# Bulk modulus, mean nearest-neighbour distance, elastic constant C44 and transverse speed of sound of crystals with the cubic perovskite structure, a worked exercise

The bulk modulus, mean nearest-neighbour distance, elastic constant C44 and transverse speed of sound of 14 crystals with the cubic perovskite structure appear in the table that follows. They come from calculations with r2SCAN, carried out in the unnamed code.

| crystal | bulk modulus (GPa) | mean nearest-neighbour distance (Å) | C44 (GPa) | transverse speed of sound (km/s) |
|---|---|---|---|---|
| PbTiO3 | 193 | 2.131 | 108.63 | 3.534 |
| AlBiO3 | 211 | 2.034 | 151.41 | 3.825 |
| AlInO3 | 206 | 1.985 | 113.59 | 4.002 |
| CsSnCl3 | 26 | 3.019 | 6.16 | 1.788 |
| CaTiO3 | 195 | 2.085 | 106.37 | 5.430 |
| NaSbO3 | 181 | 2.112 | 94.54 | 4.727 |
| KNiF3 | 89 | 2.170 | 38.30 | 3.390 |
| MnHgO3 | 202 | 2.036 | 86.05 | 3.053 |
| SrGeO3 | 193 | 2.059 | 163.43 | 4.663 |
| CsSnI3 | 18 | 3.369 | 5.09 | 1.425 |
| RbSnI3 | 17 | 3.359 | 4.36 | 1.422 |
| CsSnBr3 | 22 | 3.154 | 5.58 | 1.556 |
| BaPbO3 | 121 | 2.324 | 63.43 | 2.951 |
| HgReO3 | 239 | 2.119 | 67.19 | 2.539 |

The mean nearest-neighbour distance is largest for CsSnI3 (3.369 Å) and smallest for AlInO3 (1.985 Å). The mean nearest-neighbour distance and the elastic constant C44 broadly move in opposite directions: the crystals with a larger mean nearest-neighbour distance are, for the most part, those with a lower elastic constant C44. Compare PbTiO3 with MnHgO3: PbTiO3 has the larger mean nearest-neighbour distance, 2.131 Å as against 2.036 Å, and yet its elastic constant C44 (108.63 GPa) is higher than that of MnHgO3 (86.05 GPa). MnHgO3 and SrGeO3 have almost the same mean nearest-neighbour distance, 2.036 Å and 2.059 Å, but clearly different elastic constants C44: 86.05 GPa and 163.43 GPa. Where only one element changes, moving down its group, the mean nearest-neighbour distance increases each time: CsSnCl3 3.019 Å, CsSnBr3 3.154 Å, CsSnI3 3.369 Å.